# Computed ionisation energy and band gap for films with (010) faces

Using GPAW with LDA, I obtained the ionisation energy and band gap of 7 films with (010) faces, listed in the table below. The crystal structures had been relaxed with PBEsol before these calculations.

| crystal | crystal structure | film | ionisation energy (eV) | band gap (eV) |
|---|---|---|---|---|
| Ge2SnTe2Se(010) | Cm | 8.3 Å | 4.812 | 0.678 |
| Sn2Pb3Te3Se2(010) | Imm2 | 6.3 Å | 4.198 | 0.716 |
| GeSnO4(010) | Cmmm | 16.4 Å | 7.622 | 0.800 |
| Bi2Se3(010) | Pnma | 8.2 Å | 5.443 | 1.146 |
| ZnBeTeS(010) | Cm | 9.7 Å | 5.833 | 2.155 |
| ZrHfO4(010) | P2_1/m | 3.6 Å | 6.590 | 3.495 |
| SrF2(010) | Pnma | 7.5 Å | 7.646 | 6.175 |

In general, the band gap is larger where the ionisation energy is higher, though not in every case. For GeSnO4(010) and ZnBeTeS(010), the trend is reversed: GeSnO4(010) has the higher ionisation energy of the two (7.622 eV and 5.833 eV), but the band gap of GeSnO4(010) (0.800 eV) is smaller than that of ZnBeTeS(010) (2.155 eV).

Separating the 3 crystals that contain tin from the rest gives mean band gaps of 0.731 eV and 3.243 eV, respectively. In this set, the band gap is largest for SrF2(010) and smallest for Ge2SnTe2Se(010).